For 9 crystals that contain rubidium we compute the minimum optical phonon frequency and Poisson's ratio with r2SCAN, using the unnamed plane-wave code, and collect the results in the table below. We derive the mean atomic mass from the formula alone, not from the calculations.

\begin{tabular}{lrrr}
\hline
crystal & min. optical phonon at Γ (cm⁻¹) & Poisson's ratio & mean atomic mass (u) \\
\hline
Rb2TaNbO6 (P4/mmm) & -256.6 & 0.2257 & 54.08 \\
Rb3As5O9 (P31m) & -39.8 & 0.3052 & 45.59 \\
RbPbI3 (cubic perovskite) & -29.0 & 0.3081 & 134.67 \\
CsRbPb2Cl6 (Pmn2\_1) & 22.2 & 0.2968 & 84.55 \\
Rb2SnCl6 (Fm-3m) & 28.8 & 0.2675 & 55.82 \\
Rb2CuAuO2 (C2/m) & 36.4 & 0.3437 & 77.24 \\
RbSn2AsBr2 (P-6m2) & 38.9 & 0.3233 & 92.94 \\
RbGe2AsBr2 (P-6m2) & 45.0 & 0.3098 & 77.58 \\
RbCdF3 (cubic perovskite) & 68.7 & 0.3228 & 50.97 \\
\hline
\end{tabular}

Rb2CuAuO2 shows the highest Poisson's ratio in the table (0.3437), while Rb2TaNbO6 shows the lowest (0.2257). As a rule, though not without exception, the crystals with the higher Poisson's ratio also show the higher minimum optical phonon frequency. One exception concerns Rb3As5O9 and Rb2SnCl6: Rb3As5O9 has the higher Poisson's ratio, 0.3052 compared with 0.2675, but its minimum optical phonon frequency, -39.8 cm⁻¹, is lower than the 28.8 cm⁻¹ of Rb2SnCl6.

Negative entries in the phonon table stand for imaginary frequencies. Wherever one appears, the structure is unstable in the form given.